Here we look at 12 gallium-doped crystals. Their maximum gap near the Fermi level and substitution energy, given in the table, come from calculations with PBE carried out in Quantum ESPRESSO.

| crystal | crystal structure | defect | max. gap near the Fermi level (eV) | substitution energy (eV) |
|---|---|---|---|---|
| PbTiO3 | P4mm | Ga-doped, cell of 30 atoms | 1.15 | 0.8 |
| Si3Ge3N8 | R-3m | Ga-doped, cell of 28 atoms | 1.54 | 0.9 |
| MgZnO2 | R-3m | Ga-doped, +1% biaxial strain in the (0001) plane, cell of 28 atoms | 2.16 | 1.1 |
| AlAs | zinc blende | Ga-doped, cell of 54 atoms | 1.49 | 0.3 |
| MgZn3O4 | I-42m | Ga-doped, cell of 32 atoms | 1.17 | -0.1 |
| Si3N4 | Fd-3m | Ga-doped, cell of 28 atoms | 3.40 | 3.2 |
| MgHfSi2O7 | C2 | Ga-doped, cell of 33 atoms | 4.76 | 5.3 |
| SiO2 | R32 | Ga-doped, cell of 27 atoms | 4.98 | 5.6 |
| CaPtB2O6 | R-3 | Ga-doped, cell of 40 atoms | 2.25 | -2.5 |
| Mg2Zn5O7 | R3m | Ga-doped, cell of 42 atoms | 0.61 | 0.0 |
| Si2SnO6 | C2 | Ga-doped, cell of 36 atoms | 3.22 | 1.1 |
| Na2ZnGeO4 | C2/m | Ga-doped, cell of 32 atoms | 1.64 | 0.3 |

There is a general tendency for the maximum gap near the Fermi level to be larger in crystals whose substitution energy is higher, even if not every pair follows it. A case that runs against it is Ga-doped PbTiO3, whose substitution energy of 0.8 eV exceeds the -2.5 eV of Ga-doped CaPtB2O6, while its maximum gap near the Fermi level of 1.15 eV is smaller than the value for Ga-doped CaPtB2O6, 2.25 eV. Of all the crystals in the table, Ga-doped SiO2 has the highest substitution energy, 5.6 eV, and Ga-doped CaPtB2O6 the lowest, -2.5 eV. Among the crystals, 5 contain silicon. Their mean substitution energy is 3.2 eV, against 0.0 eV for the others. Each defect is neutral, and its energy is calculated for atoms exchanged with the pure elements.